**Table of Fermi velocity and volume per atom for crystals of the Cu3Au type**

Using Quantum ESPRESSO with AM05, we computed Fermi velocity and volume per atom for 16 crystals of the Cu3Au type. The values follow. The column of mean atomic mass needs no calculation, since the formula fixes it.

```
crystal  mean Fermi velocity (×10⁵ m/s)  mean atomic mass (u)  volume per atom (Å³)
Li3Si                             6.518                    12                 15.06
MnPt3                             4.041                   160                 14.41
Ni3Si                             1.672                    51                 10.30
ZnGa3                            15.516                    69                 16.54
VPt3                              2.692                   159                 14.37
Mg3Al                            10.079                    25                 20.79
InPt3                             3.899                   175                 15.85
CdPt3                             4.451                   174                 15.65
ZnAl3                            14.501                    37                 15.63
FePd3                             2.776                    94                 14.03
Ir3Si                             3.000                   151                 13.54
Cu3Au                             8.601                    97                 12.77
ZnPt3                             4.518                   163                 14.45
NiAg3                             5.040                    96                 15.04
ZnAg3                            12.258                    97                 15.93
Ag3Pt                             8.183                   130                 16.09
```

A higher Fermi velocity mostly goes with a larger volume per atom. An exception: Cu3Au has the higher Fermi velocity (8.601 ×10⁵ m/s against 3.899 ×10⁵ m/s for InPt3) but a smaller volume per atom (12.77 Å³ against 15.85 Å³).